This table gives calculated values, not measured ones: the mean nearest-neighbour distance, minimum direct gap and density of 8 crystals that contain hafnium, obtained with vdW-DF-C09 in SIESTA. The calculations do not produce the mean atomic mass. It comes directly from the chemical formula.

| crystal | structure | mean nearest-neighbour distance (Å) | mean atomic mass (u) | minimum direct gap (eV) | density (g/cm³) |
|---|---|---|---|---|---|
| HfTiPb2O6 | P4mm | 2.0949 | 74 | 1.91 | 9.239 |
| Hf2GeO6 | C222 | 1.8358 | 58 | 4.50 | 4.497 |
| ZrHf2Se5S | P3m1 | 2.6501 | 97 | 0.95 | 6.659 |
| SrHfO3 | I4/mcm | 2.1755 | 63 | 4.11 | 7.717 |
| ZrHf3Se5S3 | P3m1 | 2.6109 | 93 | 1.12 | 6.588 |
| HfO2 | fluorite | 2.1837 | 70 | 3.75 | 10.901 |
| ZrHf2S6 | C2/m | 2.5379 | 71 | 0.86 | 5.518 |
| ZrHf2Se3S3 | Cm | 2.5782 | 87 | 0.64 | 6.255 |

Hf2GeO6 has the largest minimum direct gap in the table, at 4.50 eV, and ZrHf2Se3S3 the smallest, at 0.64 eV. Crystals with a larger mean nearest-neighbour distance mostly have a smaller minimum direct gap. Counter to this tendency, the minimum direct gap of ZrHf2Se5S (0.95 eV) is larger than that of ZrHf2Se3S3 (0.64 eV), even though the mean nearest-neighbour distance of ZrHf2Se5S is larger (2.6501 Å vs 2.5782 Å). For the 4 crystals that contain sulfur, the mean minimum direct gap comes to 0.89 eV. The remaining crystals average 3.57 eV.